# Crystals that contain sodium: maximum atomic spin moment and volume per atom

The table lists 8 crystals that contain sodium. For each crystal it gives the maximum atomic spin moment and volume per atom. All values were calculated with PBE+U in VASP.

<table>
<tr><th>crystal</th><th>structure</th><th>max. spin moment of an atom (μB)</th><th>volume per atom (Å³)</th></tr>
<tr><td>NaCaCo2F7</td><td>Imma</td><td>2.79</td><td>13.1</td></tr>
<tr><td>Rb2NaFe2F7</td><td>I4/mmm</td><td>3.76</td><td>16.3</td></tr>
<tr><td>Na5EuNbAs4</td><td>Cc</td><td>6.74</td><td>27.2</td></tr>
<tr><td>Na2CrCuF6</td><td>Pnnm</td><td>2.93</td><td>14.0</td></tr>
<tr><td>Na2Li3VO5</td><td>C2/c</td><td>0.00</td><td>11.5</td></tr>
<tr><td>Na2Y2V3O10</td><td>I4/mmm</td><td>1.00</td><td>12.0</td></tr>
<tr><td>K3NaMn2F8</td><td>P-3m1</td><td>4.61</td><td>18.2</td></tr>
<tr><td>KNaMn2F6</td><td>P2_1/m</td><td>4.66</td><td>14.4</td></tr>
</table>

The largest maximum atomic spin moment belongs to Na5EuNbAs4, with 6.74 μB. The smallest belongs to Na2Li3VO5, with 0.00 μB. Crystals with a larger volume per atom mostly have a larger maximum atomic spin moment as well. This is a tendency, not a strict rule. Compare Rb2NaFe2F7 with KNaMn2F6. The volume per atom is larger for Rb2NaFe2F7, at 16.3 Å³ against 14.4 Å³. The maximum atomic spin moment of Rb2NaFe2F7, 3.76 μB, is nevertheless smaller than that of KNaMn2F6, 4.66 μB.